Given: the formation energy and density of 17 crystals that contain sulfur, as calculated with PBE+D4 in CP2K. The mean atomic mass follows directly from the formula and is not a calculated value.

```
crystal        structure  formation energy (eV/atom)  density (g/cm³)  mean atomic mass (u)
As2Te2S              R3m                      -0.049            6.003                  87.4
Cu2AuAsSe2S2        Cmm2                      -0.066            6.106                  77.6
Cu2AuAsS4          P-42m                      -0.151            5.604                  65.9
BiSb3Te2Se2S2         Cm                      -0.250            6.176                 105.2
BiSb3TeSe2S3          Cm                      -0.279            6.029                  95.6
BiSb3Se2S4            Cm                      -0.358            5.705                  86.0
NaAg2PS4         P-42_1m                      -0.468            3.677                  49.7
Cd2HgSeS2           P3m1                      -0.493            5.852                  94.8
ZnCd3Te2SeS           Cm                      -0.501            5.469                  96.1
Cd3HgSe2S2          P3m1                      -0.506            5.750                  95.0
ZnCd3Te2S2          Cmm2                      -0.536            5.305                  90.2
In2Se2S             P3m1                      -0.551            5.645                  83.9
ZnCd5Se3S3          P3m1                      -0.639            5.074                  80.0
MgHgS2             P-4m2                      -0.860            4.912                  72.3
KNa2SbS4           I-42m                      -0.860            2.803                  41.9
K3SbS4             I-43m                      -0.934            2.674                  45.9
Li3PS4             I-42m                      -1.026            1.969                  22.5
```

As2Te2S has the highest formation energy in the table, -0.049 eV/atom. Li3PS4 has the lowest formation energy, -1.026 eV/atom. Where the density is higher, the formation energy tends to be higher as well.

In2Se2S and NaAg2PS4 go against it. Although the density of In2Se2S (5.645 g/cm³) is higher than that of NaAg2PS4 (3.677 g/cm³), its formation energy (-0.551 eV/atom) is lower than the -0.468 eV/atom of NaAg2PS4. For the 3 crystals that contain arsenic, the mean formation energy is -0.089 eV/atom. For the rest it is -0.590 eV/atom. With almost equal density, 5.604 g/cm³ for Cu2AuAsS4 and 5.645 g/cm³ for In2Se2S, the two still differ clearly in formation energy, -0.151 eV/atom against -0.551 eV/atom.